A table of volume per atom and formation energy for crystals that contain niobium

Here are the volume per atom and formation energy I calculated for 16 crystals that contain niobium, using PBEsol as implemented in VASP. The column with the mean atomic mass needs no calculation, as it is fixed by the formula.

| crystal | structure | volume per atom (Å³) | formation energy (eV/atom) | mean atomic mass (u) |
|---|---|---|---|---|
| Hf3NbO8 | Amm2 | 10.678 | -3.33 | 63.0 |
| TiNb2MnP2 | Pmn2_1 | 13.772 | -0.98 | 58.4 |
| Zr2TiNbO8 | C222 | 13.206 | -3.18 | 37.6 |
| NbAg | WC type | 16.997 | 0.25 | 100.4 |
| TaNb3C4 | C2/m | 10.996 | -0.65 | 63.5 |
| Sc2TaNbRu4 | P4/nmm | 15.547 | -0.55 | 96.0 |
| Li2NbVO6 | P4/m | 10.327 | -2.39 | 25.4 |
| Ta3Nb3P4C2 | P-3m1 | 14.203 | -0.53 | 80.8 |
| TaNb3P4 | C2/m | 15.912 | -0.65 | 72.9 |
| SrCaLi4Nb4O14 | Amm2 | 11.523 | -2.79 | 31.3 |
| TiNbMo2O8 | Immm | 10.983 | -2.44 | 38.4 |
| TaNbP2 | P-3m1 | 15.647 | -0.77 | 84.0 |
| Nb6InCd | Pm-3 | 18.049 | 0.08 | 98.1 |
| TaNb2VO10 | Cm | 13.174 | -2.65 | 41.3 |
| NbW | Cmme | 16.474 | -0.05 | 138.4 |
| TaNbW2 | C2/m | 16.498 | -0.06 | 160.4 |

The mean atomic mass and the volume per atom broadly go together here, so that a higher mean atomic mass usually comes with a larger volume per atom. Not every pair fits, though. Hf3NbO8 has a mean atomic mass of 63.0 u and Zr2TiNbO8 one of 37.6 u, so Hf3NbO8 is the one with the higher mean atomic mass, and still its volume per atom of 10.678 Å³ is smaller than the 13.206 Å³ of Zr2TiNbO8. TaNb3C4 and TiNb2MnP2 go against it too, since TaNb3C4 has the higher mean atomic mass (63.5 u against 58.4 u) and yet its volume per atom is smaller than that of TiNb2MnP2 (10.996 Å³ against 13.772 Å³). Of all the crystals in the table, Nb6InCd has the largest volume per atom, at 18.049 Å³, while Li2NbVO6 has the smallest, at 10.327 Å³. The 6 crystals that contain oxygen have a mean volume per atom of 11.649 Å³, while the others average 15.409 Å³. Calculations like these leave open whether all of the crystals can be made, and some have so far only been described on paper.